Calculated with PET-OMAD-S in UPET 0.3.1: entropy at 298 K, lattice parameter a and lattice parameter b of 11 crystals of space group Pmma.

```
crystal  entropy at 298 K (J/(K·mol of atoms))  a (Å)  b (Å)
SiGe                                        26  3.914  3.922
PtMo                                        33  4.450  2.717
TaPt                                        38  4.604  2.785
VPt                                         31  4.350  2.668
MgCd                                        40  4.932  3.265
PtRe                                        37  4.423  2.730
IrMo                                        32  4.413  2.749
NbPt                                        36  4.591  2.777
IrW                                         35  4.439  2.759
PtW                                         36  4.461  2.731
CdAu                                        49  4.764  3.051
```

Of all entries, CdAu shows the highest entropy at 298 K (49 J/(K·mol of atoms)) and SiGe the lowest (26 J/(K·mol of atoms)). Crystals with a higher entropy at 298 K mostly have a larger lattice parameter a as well. The tendency does not always hold. For PtRe, the entropy at 298 K is higher than for PtMo (37 J/(K·mol of atoms) against 33 J/(K·mol of atoms)), and still its lattice parameter a is smaller (4.423 Å against 4.450 Å).